Calculated shear modulus and mean nearest-neighbour distance for crystals of space group I-4m2 that contain antimony

The numbers below are calculated, not measured: shear modulus and mean nearest-neighbour distance for 7 crystals of space group I-4m2 that contain antimony, obtained with PET-MAD-S 1.6+D3(BJ) in UPET.

```
crystal      shear modulus (GPa)  mean nearest-neighbour distance (Å)
Ga3In2SbAs4                30.69                                2.532
AlGa2Sb3                   27.33                                2.648
Ga3In2Sb5                  24.38                                2.688
Al2InSb3                   23.84                                2.689
AlGa3In4Sb8                23.46                                2.701
In5SbAs4                   23.38                                2.652
Al3GaIn4Sb8                22.78                                2.704
```

As a rough rule, crystals with a higher shear modulus here tend to have a smaller mean nearest-neighbour distance, though not in every case. Compare Al2InSb3 with In5SbAs4. Although Al2InSb3 has the higher shear modulus, 23.84 GPa against 23.38 GPa, its mean nearest-neighbour distance of 2.689 Å is larger than that of In5SbAs4, 2.652 Å. The largest mean nearest-neighbour distance in the table belongs to Al3GaIn4Sb8 (2.704 Å). The smallest belongs to Ga3In2SbAs4 (2.532 Å).